The table below lists the lattice parameter a and effective hole mass of 15 crystals of space group Fm-3m that contain oxygen, calculated with PBEsol in VASP 6.6.1.

\begin{tabular}{lrr}
\hline
crystal & a (Å) & hole mass (mₑ) \\
\hline
LuScAl2O6 & 7.250 & 0.664 \\
LaLuAl2O6 & 7.435 & 0.772 \\
TaMn2AlO6 & 7.581 & 1.479 \\
LaYGa2O6 & 7.660 & 0.794 \\
NiMoPb2O6 & 7.863 & 0.701 \\
BaSrTi2O6 & 7.885 & 1.125 \\
TaNbAg2O6 & 7.903 & 1.583 \\
Sr2ZnTeO6 & 7.950 & 1.059 \\
ScNbPb2O6 & 8.100 & 0.447 \\
Sr2HfSnO6 & 8.155 & 1.157 \\
Ba2ScTaO6 & 8.219 & 1.275 \\
ZrHfSn2O6 & 8.225 & 0.376 \\
Ba2TaAsO6 & 8.256 & 0.326 \\
Sr6GeO8 & 9.985 & 1.231 \\
Zr3PbO4F6 & 10.901 & 0.836 \\
\hline
\end{tabular}

- The largest lattice parameter a in the table belongs to Zr3PbO4F6 (10.901 Å), whereas the smallest lattice parameter a is found for LuScAl2O6 (7.250 Å).
- Knowledge of the effective hole mass of a crystal in this table gives little indication of its lattice parameter a.
- Taken as a group, the 3 crystals that contain aluminium have a mean lattice parameter a of 7.422 Å, against 8.425 Å for the rest of the table.